The table lists 7 crystals with the zinc-blende structure that contain selenium. For each, it gives the lattice parameter a and band gap. The values were calculated with rev-vdW-DF2 in Quantum ESPRESSO 7.5.

```
crystal,a (Å),band gap (eV)
HgSe,6.22,0.0
NiSe,5.30,0.0
CdSe,6.15,0.4
GeSe,6.30,0.0
SnSe,6.72,0.0
BeSe,5.16,2.7
PbSe,6.84,0.5
```

We looked for a link between lattice parameter a and band gap. The table showed none that was clear. The largest lattice parameter a belonged to PbSe. It came to 6.84 Å. The smallest belonged to BeSe, at 5.16 Å. The series GeSe 6.30 Å, SnSe 6.72 Å, PbSe 6.84 Å replaced one element by the next in its group. Each step raised the lattice parameter a.